# Calculated density of states near the Fermi level and work function of films with (110) faces

Each of the 7 films with (110) faces in the table was calculated with LDA in GPAW 26.7.0, and the columns give the resulting density of states near the Fermi level and work function. The crystal structures were relaxed beforehand with a different method, PBEsol.

```
crystal,crystal structure,film,DOS within 0.2 eV of the Fermi level (states/eV per atom),work function (eV)
TiMo6(110),C2/m,8.6 Å,0.905,4.6
HfRu(110),CsCl type,11.3 Å,0.598,4.6
Rh(110),fcc,8.0 Å,1.611,4.9
ZnCdPt2(110),–,"8 Å, Cd at the surface",0.356,4.9
AlNi(110),–,"8 Å, Al at the surface",0.517,4.9
GaPt(110),–,"10 Å, Ga at the surface",0.369,5.0
Ta(110),bcc,13.9 Å,1.274,5.0
```

In this table, density of states near the Fermi level and work function show no clear relation.